### Maximum shift of a host atom and defect formation energy across oxygen interstitials

Below you'll find maximum shift of a host atom and defect formation energy for 10 oxygen interstitials. These are calculated values. I used SevenNet with SevenNet-l3i5.

```
crystal,crystal structure,defect,max. shift of a host atom (Å),defect formation energy (eV)
CaAl2,cubic Laves,"O interstitial, cell of 25 atoms",0.19,-3.7
Si4Sn3,R3m,"O interstitial, cell of 43 atoms",0.41,-3.1
AlP,wurtzite,"O interstitial, cell of 49 atoms",0.49,-1.8
CaRh2,cubic Laves,"O interstitial, cell of 25 atoms",0.28,-0.5
CuS2,Pa-3,"O interstitial, cell of 25 atoms",0.49,-0.3
PtSn,NiAs type,"O interstitial, cell of 33 atoms",0.33,0.0
NbSi2,P6_222,"O interstitial, cell of 28 atoms",0.47,0.3
HfTiO4,Pmc2_1,"O interstitial, cell of 25 atoms",0.76,0.9
SiO2,P3_121,"O interstitial, cell of 28 atoms",0.70,2.3
Ga3PO7,R3m,"O interstitial, cell of 34 atoms",0.67,2.3
```

Defect formation energy and maximum shift of a host atom tend to go together. Where the defect formation energy is higher, the maximum shift of a host atom is usually larger too. The O interstitial in AlP and the O interstitial in PtSn are a counterexample. With 0.0 eV against -1.8 eV, the O interstitial in PtSn has the higher defect formation energy. But its maximum shift of a host atom is smaller: 0.33 Å, against 0.49 Å for the O interstitial in AlP. Of these crystals, 3 contain oxygen. Their mean maximum shift of a host atom is 0.71 Å, against 0.38 Å for the rest. All defects here are neutral, and the energies refer to exchange of atoms with the pure elements.